Here we compare 8 crystals that contain cobalt in terms of their mean nearest-neighbour distance and density. The values were computed with PBE+rVV10L, using VASP 6.6.1.

```json
[
  {"crystal": "Co4Si3Ge", "structure": "R3", "mean nearest-neighbour distance (Å)": 2.329, "density (g/cm³)": 7.3},
  {"crystal": "HfCoNiRu", "structure": "F-43m", "mean nearest-neighbour distance (Å)": 2.635, "density (g/cm³)": 11.7},
  {"crystal": "CoIr3Si4", "structure": "Pm", "mean nearest-neighbour distance (Å)": 2.369, "density (g/cm³)": 11.4},
  {"crystal": "Al3CoNi2", "structure": "P4/mmm", "mean nearest-neighbour distance (Å)": 2.484, "density (g/cm³)": 6.0},
  {"crystal": "Mn2FeCo", "structure": "P4/mmm", "mean nearest-neighbour distance (Å)": 2.437, "density (g/cm³)": 8.3},
  {"crystal": "CoRu3", "structure": "Imm2", "mean nearest-neighbour distance (Å)": 2.579, "density (g/cm³)": 11.7},
  {"crystal": "Co6NiPt", "structure": "P4/mmm", "mean nearest-neighbour distance (Å)": 2.486, "density (g/cm³)": 11.0},
  {"crystal": "CoAsO3", "structure": "P4mm", "mean nearest-neighbour distance (Å)": 1.895, "density (g/cm³)": 5.7}
]
```

Of the crystals in the table, HfCoNiRu has the largest mean nearest-neighbour distance, at 2.635 Å, and CoAsO3 the smallest, at 1.895 Å. There is a general tendency for the density to be higher where the mean nearest-neighbour distance is larger. One exception is Al3CoNi2: its mean nearest-neighbour distance of 2.484 Å is larger than that of CoIr3Si4 (2.369 Å), but its density, 6.0 g/cm³, is lower than the 11.4 g/cm³ of CoIr3Si4. It is instructive to look at Al3CoNi2 and Co6NiPt. Their mean nearest-neighbour distance hardly differs (2.484 Å, 2.486 Å), but the density of Al3CoNi2 is 6.0 g/cm³ and that of Co6NiPt is 11.0 g/cm³.